Table lists 12 crystals of two elements with elastic constant C44, Poisson's ratio and minimum optical phonon frequency, calculated with PET-OMat-S in UPET.

| crystal | C44 (GPa) | Poisson's ratio | min. optical phonon at Γ (cm⁻¹) |
|---|---|---|---|
| Co3Pd (Cu3Au type) | 123.45 | 0.28 | 109.41 |
| CoMo3 (P4/mmm) | 108.34 | 0.36 | 92.87 |
| AlMo3 (Pm-3n) | 95.42 | 0.30 | 145.77 |
| Nb5P6 (P6_3/mcm) | 77.01 | 0.30 | −55.79 |
| Fe2Ni (I4/mmm) | 76.61 | 0.36 | 151.37 |
| ThNi5 (P6/mmm) | 70.57 | 0.31 | 65.45 |
| FeCu (P4/mmm) | 52.32 | 0.32 | 68.70 |
| Mg2Pb (antifluorite) | 21.79 | 0.23 | 160.42 |
| Li3Hg (Fm-3m) | 19.27 | 0.36 | 155.94 |
| PrY (R-3m) | 17.56 | 0.28 | 58.47 |
| NiSe (P4_2/mmc) | 8.10 | 0.40 | 129.29 |
| Al7Ni (P-6m2) | 1.74 | 0.44 | 21.28 |

Range of minimum optical phonon frequency: from −55.79 cm⁻¹ for Nb5P6 to 160.42 cm⁻¹ for Mg2Pb. Minimum optical phonon frequency versus Poisson's ratio: no discernible pattern.

Where the phonon table shows a negative frequency, the frequency is imaginary, and the structure is not stable in the form listed.